Project table of antimony-doped crystals with distance to the site's neighbours, substitution energy, maximum gap near the Fermi level and change in volume per atom

Below are calculated distance to the site's neighbours, substitution energy, maximum gap near the Fermi level and change in volume per atom for 15 antimony-doped crystals. The method throughout is r2SCAN, and the code is the unnamed code.

```
crystal	crystal structure	defect	mean distance to neighbours (Å)	substitution energy (eV)	max. gap near the Fermi level (eV)	change in volume (%)
TaBiO4	P-1	Sb-doped, cell of 24 atoms	2.457	0.37	3.29	0.351
SrAgBiSe3	P2_1/m	Sb-doped, cell of 24 atoms	2.919	0.53	1.08	-0.672
InP	wurtzite	Sb-doped, cell of 36 atoms	2.756	0.63	0.93	1.790
SiGe6	R-3m	Sb-doped, cell of 42 atoms	2.635	1.07	0.39	1.857
MgCd2Hg2Te5	I-4m2	Sb-doped, cell of 30 atoms	2.739	1.13	0.55	-0.279
HgZnTe2	I-42d	Sb-doped, cell of 32 atoms	2.664	1.24	0.49	-0.297
Ga2TeS2	I4_1md	Sb-doped, cell of 40 atoms	2.626	1.26	1.20	-0.061
BeCdSn2P4	I-4	Sb-doped, cell of 32 atoms	2.561	1.57	0.96	0.754
MgZnCd2Te4	Amm2	Sb-doped, cell of 32 atoms	2.735	1.98	1.31	-0.064
CdSiP2	I-42d	Sb-doped, cell of 32 atoms	2.572	2.28	1.24	3.077
MgZn3Te4	Pmm2	Sb-doped, cell of 32 atoms	3.047	2.90	0.56	2.909
BeCd3S4	P-43m	Sb-doped, cell of 32 atoms	2.429	3.18	1.12	2.384
MnSiN2	Pna2_1	Sb-doped, cell of 32 atoms	2.073	6.32	0.88	3.754
Si3GeO8	C2	Sb-doped, cell of 48 atoms	1.955	6.85	2.31	2.923
AlN	zinc blende	Sb-doped, cell of 54 atoms	2.192	8.01	2.88	2.630
```

Crystals with a higher substitution energy tend to have a larger change in volume per atom as well, though this is a tendency and not a strict rule. Take Sb-doped MgZnCd2Te4 (substitution energy 1.98 eV, change in volume per atom -0.064 %) and Sb-doped SiGe6 (substitution energy 1.07 eV, change in volume per atom 1.857 %). The first has the higher substitution energy, but its change in volume per atom is smaller, which goes against the trend.

All defects here are neutral. Their energies refer to atoms exchanged with the pure elements.